Listed are 9 crystals that contain aluminium with their net spin moments per atom, as calculated with vdW-DF-cx in SIESTA 5.4.2. The crystal structures were relaxed beforehand with PBE. The mean atomic mass is not a calculated result but follows from the formula.

```
crystal        structure  mean atomic mass (u)  net moment per atom (μB)
AlFeCo2          Heusler                 50.17                       1.2
Cr4AlCuS8          F-43m                 39.64                       0.9
AlCoCu2             Cmmm                 53.25                       0.3
Ba4Nb2AlFeO12       Amm2                 50.50                       0.2
Al4Co2WMo           Pmm2                 63.20                       0.1
Al5CoAg2           P-3m1                 51.20                       0.1
TiAlCoAg            P4mm                 60.41                       0.0
TiAlCoNi            P4mm                 48.12                       0.0
Al5CoNi4            P4/m                 42.86                       0.0
```

For AlFeCo2 and Ba4Nb2AlFeO12, the mean atomic mass is nearly equal (50.17 u, 50.50 u), whereas the net spin moment per atom is clearly not (1.2 μB, 0.2 μB). The net spin moment per atom varies without clear regard to the mean atomic mass.